We consider here 8 crystals of space group P-6m2, whose formation energy, density and mean nearest-neighbour distance were computed with LDA in GPAW and are listed in the table that follows. The mean atomic mass is not a result of the calculations but follows directly from the chemical formula.

\begin{tabular}{lrrrr}
\hline
crystal & formation energy (eV/atom) & density (g/cm³) & mean atomic mass (u) & mean nearest-neighbour distance (Å) \\
\hline
Ti3NbAl2C2 & -0.7361 & 4.9 & 39.3 & 2.276 \\
LuZn3As2P & -0.2816 & 5.5 & 78.8 & 2.354 \\
NbWMo2S8 & -1.1170 & 5.8 & 60.4 & 2.395 \\
VMnC2 & -0.1653 & 6.7 & 32.5 & 1.994 \\
TaAsBr & -0.4054 & 9.3 & 111.9 & 2.639 \\
ZrHfC2 & -0.8172 & 10.0 & 73.4 & 2.296 \\
TiAgPt2 & -0.4306 & 15.1 & 136.5 & 2.684 \\
TaW2N3 & -0.8580 & 16.3 & 98.4 & 2.171 \\
\hline
\end{tabular}

Within this table, the formation energy and the density show no clear relation to one another. Of the crystals in the table, VMnC2 has the highest formation energy, at -0.1653 eV/atom, and NbWMo2S8 the lowest, at -1.1170 eV/atom. With LDA, calculated volumes are generally a little smaller than measured ones, and the densities correspondingly a little larger. These results do not show that all of the crystals can be made. Some of them have so far been described only on paper.